The following bulk modulus and net spin moment per atom of 15 crystals that contain nickel were calculated with the unnamed plane-wave code at the PBEsol level.

| crystal | structure | bulk modulus (GPa) | net moment per atom (μB) |
|---|---|---|---|
| CoNiS2 | R-3m | 118.5 | 0.157 |
| Na2AlNiF7 | Imma | 69.1 | 0.182 |
| VNiSi | half-Heusler | 184.6 | 0.292 |
| MnNiC2O6 | R-3 | 126.0 | 0.300 |
| NiMoO4 | Cmcm | 74.6 | 0.333 |
| AlCoNiIr | Pmmm | 216.1 | 0.361 |
| Al3FeNi4 | Cmmm | 177.7 | 0.372 |
| TiZnNi3SiO8 | R3m | 202.8 | 0.429 |
| TiNi4SiO8 | F-43m | 208.3 | 0.571 |
| Co3Ni2Pt | I4_1/amd | 240.2 | 1.136 |
| Fe2Ni5Pd | I4/mmm | 217.8 | 1.170 |
| MnFeNi5Pd | Immm | 210.8 | 1.206 |
| Mn4Co3Ni | P4/mmm | 204.9 | 2.068 |
| Fe4Co3Ni | Im-3m | 220.6 | 2.072 |
| Fe5Co4Ni | P4/mmm | 209.6 | 2.130 |

Where the net spin moment per atom is larger, the bulk modulus is mostly higher too. The tendency does not hold for Fe5Co4Ni and Co3Ni2Pt. With a larger net spin moment per atom (2.130 μB against 1.136 μB), Fe5Co4Ni still has a lower bulk modulus (209.6 GPa against 240.2 GPa).